**Table of Fermi velocity and mean nearest-neighbour distance: crystals that contain magnesium**

The table below lists the Fermi velocity and mean nearest-neighbour distance of 9 crystals that contain magnesium, as calculated with LDA in SIESTA 5.4.2.

| crystal | mean Fermi velocity (×10⁵ m/s) | mean nearest-neighbour distance (Å) |
|---|---|---|
| MgCuO2 (R3m) | 2.006 | 1.93 |
| MgCoO2 (R-3m) | 1.293 | 2.06 |
| MgRuP2 (R3m) | 3.609 | 2.30 |
| Mg2GaPt (F-43m) | 10.375 | 2.73 |
| MgScAu2 (Heusler) | 7.380 | 2.83 |
| MgAg (R-3m) | 12.023 | 2.84 |
| MgZnTe2 (R-3m) | 4.513 | 2.87 |
| MgCd (WC type) | 11.231 | 2.96 |
| Mg3In (Cu3Au type) | 10.644 | 3.12 |

Crystals with a larger mean nearest-neighbour distance mostly have a higher Fermi velocity as well. The tendency has exceptions. One is MgZnTe2, which has a larger mean nearest-neighbour distance than Mg2GaPt (2.87 Å against 2.73 Å) but a Fermi velocity of 4.513 ×10⁵ m/s, lower than the 10.375 ×10⁵ m/s of Mg2GaPt. MgAg and MgZnTe2 have nearly the same mean nearest-neighbour distance (2.84 Å and 2.87 Å), but clearly different Fermi velocity (12.023 ×10⁵ m/s and 4.513 ×10⁵ m/s). Looking down the column for Fermi velocity, we find the highest value for MgAg (12.023 ×10⁵ m/s) and the lowest for MgCoO2 (1.293 ×10⁵ m/s).